Crystals of space group P3m1 that contain sulfur: computed band gap and formation energy

r2SCAN calculations with VASP 6.6.1 were performed for 19 crystals of space group P3m1 that contain sulfur, and the resulting band gap and formation energy are given in the table. The mean atomic mass column is determined by the formula of each crystal, not by the calculations.

| crystal | band gap (eV) | mean atomic mass (u) | formation energy (eV/atom) |
|---|---|---|---|
| Mg3Se2S | 3.373 | 43.82 | −1.52 |
| ZnS | 2.728 | 48.72 | −0.98 |
| Mg2Zn2SeS3 | 2.436 | 44.32 | −1.27 |
| MgZnCd4S6 | 1.884 | 60.97 | −0.95 |
| Zn3Cd3SeS5 | 1.682 | 64.39 | −0.84 |
| MgBeHgS3 | 1.680 | 55.01 | −0.90 |
| Ga2CS | 1.542 | 45.88 | −0.17 |
| Zn2Cd4Se3S3 | 1.229 | 76.12 | −0.78 |
| ZnCd2HgS4 | 1.058 | 77.38 | −0.66 |
| Sr3SiS | 0.804 | 64.60 | −0.90 |
| Cd5HgSe3S3 | 0.743 | 91.31 | −0.67 |
| Zn5Hg3SeS7 | 0.634 | 77.00 | −0.64 |
| Mg3Cu3SeS5 | 0.000 | 41.90 | −0.87 |
| MgCu7Se2S6 | 0.000 | 51.21 | −0.40 |
| Cd5HgTe3S3 | 0.000 | 103.47 | −0.54 |
| MgCd2CuS4 | 0.000 | 55.11 | −0.81 |
| Zn3Pb3TeS5 | 0.000 | 92.14 | −0.57 |
| Hg4Se3S | 0.000 | 133.92 | −0.22 |
| Cd3SiS | 0.000 | 79.47 | 0.07 |

A larger band gap is generally accompanied by a lower formation energy, although the trend is not strict. One counterexample is found in Ga2CS, whose band gap is larger than that of Mg3Cu3SeS5 (1.542 eV against 0.000 eV) while its formation energy is higher (−0.17 eV/atom against −0.87 eV/atom). A mean band gap of 0.000 eV is found for the 3 crystals that contain copper, and of 1.237 eV for the others.